## Calculated work function and density of states near the Fermi level for films that contain copper

Calculations with PBE in Quantum ESPRESSO 7.5 give the work function and density of states near the Fermi level of 13 films that contain copper. The table collects the results.

| crystal | crystal structure | film | work function (eV) | DOS within 0.2 eV of the Fermi level (states/eV per atom) |
|---|---|---|---|---|
| Al2Cu(101) | I4/mcm | 7.6 Å | 4.5 | 0.37 |
| Li2CuGe(110) | F-43m | 8.5 Å | 3.9 | 0.39 |
| In4CuAg(100) | I422 | 13.7 Å | 3.9 | 0.45 |
| LiCu2P2(100) | I4/mmm | 3.9 Å | 4.3 | 0.46 |
| CuSe2(010) | Pnnm | 9.3 Å | 5.1 | 0.52 |
| CuAuSn2(001) | Pnnm | 4.4 Å | 4.3 | 0.57 |
| Al2CoCu(110) | Cmme | 6.4 Å | 4.7 | 0.66 |
| AlNiCu(010) | Cm | 6.8 Å | 4.4 | 0.68 |
| MgTiCu2(110) | P4/mmm | 6.6 Å | 4.0 | 0.90 |
| CoCu(10-10) | P-3m1 | 4.4 Å | 4.7 | 0.90 |
| La2CuSi(110) | P4/mmm | 5.1 Å | 2.9 | 1.03 |
| La2CdCu2(100) | Cmmm | 4.3 Å | 3.1 | 1.33 |
| Ni2CuIr(110) | Pmmm | 8.5 Å | 5.2 | 1.46 |

At the top of the range lies Ni2CuIr(110), with a work function of 5.2 eV. At the bottom lies La2CuSi(110), with 2.9 eV. The table gives no sign of a clear link between the work function and the density of states near the Fermi level.